## Crystals of space group Pmm2 that contain palladium: volume per atom, density, formation energy and lattice parameter b

This table summarises the volume per atom, density, formation energy and lattice parameter b of 6 crystals of space group Pmm2 that contain palladium. The values are not measured but were calculated with PET-OMAD-S in UPET.

| crystal | volume per atom (Å³) | density (g/cm³) | formation energy (eV/atom) | b (Å) |
|---|---|---|---|---|
| Ag7Pd | 16.34 | 10.941 | -0.010 | 4.68 |
| Cu7Pd | 11.82 | 9.677 | -0.026 | 4.16 |
| Hg7Pd | 23.28 | 13.468 | -0.053 | 4.62 |
| Cd7Pd | 19.29 | 9.615 | -0.116 | 4.76 |
| Ag5PdSn2 | 17.58 | 10.429 | -0.128 | 5.74 |
| PdPtS2 | 18.34 | 8.275 | -0.442 | 6.10 |

In general, the formation energy decreases as the lattice parameter b increases, although the correspondence is not strict. One departure concerns Ag7Pd and Cu7Pd. With a lattice parameter b of 4.68 Å, Ag7Pd exceeds Cu7Pd (4.16 Å), while its formation energy, at -0.010 eV/atom, is higher than that of Cu7Pd, at -0.026 eV/atom. The lattice parameter b ranges from 4.16 Å for Cu7Pd to 6.10 Å for PdPtS2.